## Computed band gaps of crystals with the wurtzite structure

The band gaps given here for 9 crystals with the wurtzite structure came from G0W0@PBE calculations run in VASP 6.6.1. The crystal structures had been relaxed with LDA before these calculations. No calculation was needed for the mean atomic mass, which followed from the formula.

```
crystal,mean atomic mass (u),band gap (eV)
AlAs,50.95,2.4
SiC,20.05,3.1
InP,72.90,1.4
GaP,50.35,2.1
GaN,41.87,3.3
GaSb,95.74,0.7
ZnO,40.69,2.1
AlN,20.49,6.0
ZnSe,72.18,2.7
```

In most pairs of crystals, the one with the higher mean atomic mass had the smaller band gap. An example that did not follow was ZnSe against ZnO. The mean atomic mass was 72.18 u for ZnSe and 40.69 u for ZnO, yet the band gap of ZnSe (2.7 eV) was larger than that of ZnO (2.1 eV). The largest band gap in the table belonged to AlN (6.0 eV), the smallest to GaSb (0.7 eV).